# Calculated values of lattice parameter a and formation energy for crystals with the wurtzite structure

The following table contains calculated lattice parameter a and formation energy for 15 crystals with the wurtzite structure. The calculations were done with PET-OMat-S+D3(BJ) in UPET. The column with the mean atomic mass is determined by the formula of each crystal rather than by the calculations.

```
crystal   a (Å)  formation energy (eV/atom)  mean atomic mass (u)
BAs      3.3646                      -0.008                  42.9
InSb     4.6248                      -0.029                 118.3
GaSb     4.3273                      -0.083                  95.7
CdTe     4.6081                      -0.352                 120.0
ZnTe     4.2966                      -0.386                  96.5
AlAs     4.0018                      -0.407                  51.0
BP       3.1710                      -0.447                  20.9
CdSe     4.3323                      -0.551                  95.7
GaN      3.1964                      -0.619                  41.9
ZnSe     3.9951                      -0.654                  72.2
CdS      4.1530                      -0.685                  72.2
ZnS      3.7976                      -0.872                  48.7
MgSe     4.2059                      -1.228                  51.6
BN       2.5406                      -1.348                  12.4
AlN      3.1088                      -1.557                  20.5
```

The smallest lattice parameter a in this set is that of BN (2.5406 Å), and the largest is that of InSb (4.6248 Å). Looking at the lattice parameters a and mean atomic masses together, a larger lattice parameter a is mostly accompanied by a higher mean atomic mass. For CdSe and ZnTe, the trend is reversed: CdSe has the larger lattice parameter a of the two (4.3323 Å and 4.2966 Å), but the mean atomic mass of CdSe (95.7 u) is lower than that of ZnTe (96.5 u). Separating the 3 crystals that contain nitrogen from the rest gives mean lattice parameters a of 2.9486 Å and 4.0732 Å, respectively. For the series CdS 4.1530 Å, CdSe 4.3323 Å, CdTe 4.6081 Å, in which a single element moves down its group, I find a lattice parameter a that increases at each step.